Computed values for films with (001) faces: ionisation energy and band gap

I calculated the ionisation energy and band gap of 9 films with (001) faces with HSE06, using VASP 6.6.1, and put the results in the table below. For the structures I used PBEsol relaxations done in advance, with a different method from the one used here.

```
crystal,crystal structure,film,ionisation energy (eV),band gap (eV)
SiO2(001),P4_32_12,5.3 Å,9.148,4.98
Al2O3(001),C2/m,10.9 Å,7.774,4.42
HfO2(001),rutile,6.4 Å,7.614,5.73
CdS(001),rock salt,8.1 Å,5.554,0.87
InI(001),Cmcm,14.1 Å,5.404,2.04
SiGeSn(001),C2/m,"16.0 Å, H-capped",4.920,1.22
PbSe(001),rock salt,9.2 Å,4.715,1.19
Li4NF(001),I4_1/a,7.4 Å,2.955,1.56
CaMgSi(001),Pnma,8.2 Å,2.765,0.51
```

The band gap ranges from 0.51 eV for CaMgSi(001) up to 5.73 eV for HfO2(001). In general, the band gap and the ionisation energy go up together here. Where the band gap is larger, the ionisation energy tends to be higher too. I'd point to Li4NF(001) and CdS(001) as one exception. The band gap is 1.56 eV for Li4NF(001) and 0.87 eV for CdS(001), while the ionisation energy is 2.955 eV for Li4NF(001) and 5.554 eV for CdS(001), so the ionisation energy of Li4NF(001) is lower despite its larger band gap. Averaged over the 3 crystals that contain oxygen, the band gap is 5.04 eV. For the rest it is 1.23 eV.